# Effective hole mass and effective electron mass of crystals that contain silver

This table holds calculated effective hole mass and effective electron mass of 7 crystals that contain silver. Method: PW91, program: SIESTA. Atomic positions and cells were first relaxed with PBEsol. The atomic mass column is taken from the chemical formula alone.

\begin{tabular}{lrrr}
\hline
crystal & mean atomic mass (u) & hole mass (mₑ) & electron mass (mₑ) \\
\hline
Na3AgSb4Se7S (Cm) & 78.05 & 0.54 & 0.17 \\
AlAgGe2O6 (R-3) & 37.61 & 3.01 & 0.36 \\
Cs2LiAgCl4 (P4mm) & 65.30 & 1.57 & 0.39 \\
ScAgGe2O6 (R-3) & 39.41 & 1.92 & 0.41 \\
Ag3SbS3 (R3c) & 77.36 & 0.44 & 0.44 \\
TaNbAg2O6 (R3) & 58.56 & 1.84 & 0.59 \\
KMnAgS2 (I-4m2) & 53.21 & 1.65 & 1.72 \\
\hline
\end{tabular}

Crystals with a larger effective hole mass mostly have a lower mean atomic mass. The trend fails for Na3AgSb4Se7S against Ag3SbS3. Effective hole mass: 0.54 mₑ and 0.44 mₑ. Mean atomic mass: 78.05 u and 77.36 u. So Na3AgSb4Se7S has the larger effective hole mass, yet its mean atomic mass is higher. AlAgGe2O6 has the largest effective hole mass in the table, 3.01 mₑ, and Ag3SbS3 the smallest, 0.44 mₑ.